We now look at 6 crystals of four elements. Their net spin moment per atom, degree of spin polarisation near the Fermi level and density of states near the Fermi level, as given below, come from r2SCAN calculations carried out in VASP 6.6.1. Before these calculations, the structures were relaxed with a different method, PBE. The mean atomic mass is simply worked out from the formula, so it is not a result of the calculations.

```
crystal      structure  net moment per atom (μB)  mean atomic mass (u)  degree of spin polarisation (%)  DOS within 0.2 eV of the Fermi level (states/eV per atom)
Ba2NbFeO6         Amm2                       0.5                    52                               63                                                      0.137
V3Co2NiSi3        P3m1                       0.1                    46                               87                                                      0.344
Mn4AlInC2        P-6m2                       1.2                    48                               59                                                      0.417
MnFeNi3Pt3       P-4m2                       1.3                   109                               32                                                      0.423
MnFe4Pd3Pt2         Pm                       1.9                    99                               58                                                      0.601
GaFeNiPt         F-43m                       0.9                    95                               49                                                      0.803
```

Crystals with a higher density of states near the Fermi level mostly have a lower degree of spin polarisation near the Fermi level, although this is a tendency rather than a strict rule. An exception appears with V3Co2NiSi3 and Ba2NbFeO6. The degree of spin polarisation near the Fermi level of V3Co2NiSi3 is higher (87 %, against 63 % for Ba2NbFeO6), even though V3Co2NiSi3 has the higher density of states near the Fermi level (0.344 states/eV per atom, against 0.137 states/eV per atom). The density of states near the Fermi level of Mn4AlInC2 (0.417 states/eV per atom) is close to that of MnFeNi3Pt3 (0.423 states/eV per atom). Their degree of spin polarisation near the Fermi level, however, is quite different, 59 % for Mn4AlInC2 and 32 % for MnFeNi3Pt3. For the density of states near the Fermi level, the two extremes are GaFeNiPt, at 0.803 states/eV per atom, and Ba2NbFeO6, at 0.137 states/eV per atom.